## Crystals that contain indium: elastic constant C44 and volume per atom

Below are elastic constant C44 and volume per atom for 17 crystals that contain indium. The values come from PET-OMAD-S calculations run in UPET.

| crystal | C44 (GPa) | volume per atom (Å³) |
|---|---|---|
| MgTiIn2N4 (P-6m2) | 81 | 13.191 |
| YSc2InN4 (I4/mmm) | 117 | 12.359 |
| In2AuSn2 (I4/mmm) | 16 | 23.886 |
| In5Sb4As (R3m) | 18 | 33.309 |
| In8As4PN3 (R3m) | 20 | 22.684 |
| SrIn2 (P6/mmm) | 27 | 28.916 |
| TaInC2 (P6_3mc) | 40 | 15.070 |
| Ga3InN4 (P-43m) | 114 | 12.349 |
| In2Se3 (R-3c) | 12 | 25.447 |
| GaIn3N4 (P-43m) | 86 | 14.403 |
| In5As2P3 (R3m) | 24 | 26.510 |
| Lu3InC (Pm-3m) | 58 | 21.063 |
| AlIn2Sb2As (I-4m2) | 31 | 30.530 |
| GaInN2 (P3m1) | 55 | 13.432 |
| InSb (zinc blende) | 31 | 34.598 |
| LiInO2 (I4_1/amd) | 74 | 10.947 |
| Y3InN4 (I4/mmm) | 100 | 13.944 |

Of all entries, InSb shows the largest volume per atom (34.598 Å³) and LiInO2 the smallest (10.947 Å³). As a rule, where the volume per atom is larger, the elastic constant C44 is lower. The tendency does not always hold. For InSb, the volume per atom is larger than for In2AuSn2 (34.598 Å³ against 23.886 Å³), and still its elastic constant C44 is higher (31 GPa against 16 GPa). Likewise, AlIn2Sb2As does not follow the rule when set against In8As4PN3. Its volume per atom is larger (30.530 Å³ against 22.684 Å³), but its elastic constant C44 is higher (31 GPa against 20 GPa). Averaged over the 3 crystals that contain antimony, the volume per atom comes to 32.812 Å³. Over the others it comes to 18.157 Å³.